### Minimum optical phonon frequency, formation energy, band gap and maximum zone-centre phonon frequency without LO shift of crystals that contain sodium

Each of the 8 crystals that contain sodium in this table has its minimum optical phonon frequency, formation energy, band gap and maximum zone-centre phonon frequency without LO shift given, calculated with PBE in GPAW.

```
crystal      structure  min. optical phonon at Γ (cm⁻¹)  formation energy (eV/atom)  band gap (eV)  max. phonon at Γ, no LO shift (cm⁻¹)
RbNaHI            P4mm                            33.86                     −0.7920           3.30                                752.08
Na5AgF6           P2/m                            66.61                     −2.4035           2.45                                351.19
Na2YTe2F          Cmmm                            31.37                     −1.6736           0.95                                286.34
KNa2SbBr6         P4/m                          −107.19                     −1.1792           0.78                                256.40
NaMo3S3         P6_3/m                          −549.55                     −0.7501           0.00                                351.74
Na2MgSn       P6_3/mmc                            46.61                     −0.2113           0.00                                228.51
NaAu2      cubic Laves                            53.26                     −0.3714           0.00                                193.75
NaAuHg           P-6m2                            38.62                     −0.2640           0.00                                135.30
```

Crystals with a larger band gap mostly have a lower formation energy. Compare RbNaHI and Na2YTe2F. The band gap of RbNaHI is larger, 3.30 eV against 0.95 eV, but its formation energy is higher: −0.7920 eV/atom against −1.6736 eV/atom. The negative entries in the phonon table are not errors. They stand for imaginary frequencies, and an imaginary frequency means the structure is not stable in the form given.